The table below lists the maximum atomic spin moment and maximum gap near the Fermi level of 14 point defects in crystals that contain aluminium, all calculated with PBE in Quantum ESPRESSO 7.5.

```
crystal,crystal structure,defect,max. spin moment of an atom (μB),max. gap near the Fermi level (eV)
TaAlN2O,Cc,"W-doped, cell of 30 atoms",0.225,2.236
MgAlGaO4,R3m,"Ga vacancy, cell of 27 atoms",0.543,2.497
AlCl3,–,"25% Ge, sheet",0.238,3.450
Mg2NbAlO6,R3,25% Au,0.425,1.984
Al2Ga2SnO8,C2/m,6.25% P,0.367,0.848
LuAlO3,Cm,"Lu vacancy (7-fold site), cell of 29 atoms",0.357,4.181
YAlO3,R-3c,16.7% N,0.519,3.311
AlGaO3,C2/m,16.7% Pb,0.172,1.349
Al3GaO6,R3,"Al vacancy (site 3 of 3), cell of 39 atoms",0.368,4.130
AlCuO2,P6_3/mmc,"Al vacancy, −2.4% biaxial strain in the (0001) plane, cell of 31 atoms",0.245,1.584
Al2O3,Pnnm,8.33% P,0.346,0.933
LiAlW2O8,P2,"Al interstitial, cell of 25 atoms",0.103,1.766
Li2VAlO4,P2/m,"Ga-doped, cell of 32 atoms",1.463,1.945
ScAlO3,R32,16.7% F,0.255,3.598
```

For these crystals, the maximum gap near the Fermi level and the maximum atomic spin moment appear to vary independently of one another. Of all entries, Ga-doped Li2VAlO4 shows the largest maximum atomic spin moment and the Al interstitial in LiAlW2O8 the smallest.